We ran LDA calculations in VASP for 12 crystals of space group R3m. The table shows the resulting band gaps. Before the calculations, the structures were relaxed with PBE+D3(BJ). The mean atomic mass is not a calculated result. It follows from the formula.

```
crystal    mean atomic mass (u)  band gap (eV)
Ta2WMoO11                  54.5           2.61
LuTlAsCl                  122.4           1.63
CuHClF                     29.8           1.00
MoSe2                      84.6           0.67
InBiSe3                   112.1           0.56
MoTeSe                    100.8           0.53
Bi2Te2S                   141.0           0.50
Ta2Se3S                   105.1           0.00
Re3WSe4S4                  98.9           0.00
ZnCuAsBr                   70.9           0.00
MgCuPBr                    49.7           0.00
BiSb3Te6                  134.0           0.00
```

Crystals that contain molybdenum (3 of them) average 1.27 eV in band gap, the rest 0.41 eV. Sorted by mean atomic mass, the crystals show no clear pattern in band gap.